Calculated band gap, ionisation energy, surface energy and electron affinity for films that contain tellurium

For 12 films that contain tellurium the table gives band gap, ionisation energy, surface energy and electron affinity, each value calculated at the PBEsol level with the unnamed plane-wave code.

```
crystal             crystal structure    film  band gap (eV)  ionisation energy (eV)  surface energy (J/m²)  electron affinity (eV)
K2BiSbTe4(010)                   C2/m   4.5 Å            1.5                     4.3                  0.221                    2.77
LaBiTeO2(100)                    I4mm   6.1 Å            0.2                     4.5                  0.949                    4.28
GeTe(001)                      P4/nmm  13.3 Å            0.4                     4.5                  0.307                    4.14
In2GeTe(110)                    I-42d   9.0 Å            0.7                     4.6                  0.433                    3.88
GeSnTeSe(11-20)                   R3m   8.4 Å            0.6                     4.7                  0.317                    4.10
HgTe(110)                 zinc blende  11.6 Å            0.4                     4.8                  0.186                    4.45
Zn4CdTeSe4(010)                  Imm2   4.1 Å            1.5                     5.0                  0.309                    3.46
ZnTe(110)                 zinc blende  15.0 Å            1.6                     5.1                  0.337                    3.53
ZnCd2Te3(100)                    Imm2   6.7 Å            1.6                     5.2                  0.301                    3.65
Zn2BeTeSe2(11-20)                P3m1   6.0 Å            1.7                     5.6                  0.461                    3.95
Cd6TeS5(100)                       C2  18.9 Å            1.1                     5.7                  0.420                    4.59
Mg2Zn3TeSe4(11-20)                R3m   4.1 Å            2.5                     5.8                  0.286                    3.36
```

Mg2Zn3TeSe4(11-20) comes out with the highest ionisation energy in the table, 5.8 eV, while K2BiSbTe4(010) has the lowest, 4.3 eV. The band gap and the ionisation energy go the same way on the whole, in that the larger the one, the higher the other, as a rule rather than without fail. The tendency does not hold for every pair. K2BiSbTe4(010) has the larger band gap (1.5 eV against 0.4 eV for HgTe(110)), yet its ionisation energy of 4.3 eV is lower than that of HgTe(110), at 4.8 eV. The 5 crystals that contain zinc have a mean ionisation energy of 5.3 eV, while the others average 4.7 eV.